# Calculated Poisson's ratio and mean nearest-neighbour distance for crystals that contain hafnium

Calculated with PET-OMat-S in UPET 0.3.1: Poisson's ratio and mean nearest-neighbour distance for 15 crystals that contain hafnium. These calculations do not show whether all of these crystals can be made. Some exist only on paper.

```
crystal             Poisson's ratio  mean nearest-neighbour distance (Å)
HfWO5 (Pmm2)                   0.38                                1.913
HfSi3C4 (P3m1)                 0.35                                1.934
HfCr2N3 (I4/mmm)               0.29                                2.042
HfTi3N2 (Amm2)                 0.26                                2.114
HfNbMo2C2 (P3m1)               0.32                                2.163
ZrHf4N5 (Immm)                 0.27                                2.256
ZrHfN2 (P-3m1)                 0.25                                2.271
HfTaC2 (P4/mmm)                0.21                                2.273
ZrHf2CN2 (I4mm)                0.24                                2.280
Zr2HfN3 (P6_3/mmc)             0.25                                2.285
HfSiGe (F222)                  0.22                                2.685
HfNiSi2 (P4/mmm)               0.32                                2.708
Zr3Hf3AlSn (R3)                0.30                                2.839
Sc2HfNbAg4 (Pmm2)              0.37                                2.914
ScHfGaAu (F-43m)               0.41                                2.931
```

The mean nearest-neighbour distance of ScHfGaAu, 2.931 Å, is the largest in the table. That of HfWO5, 1.913 Å, is the smallest. Between Poisson's ratio and mean nearest-neighbour distance the table shows no evident link.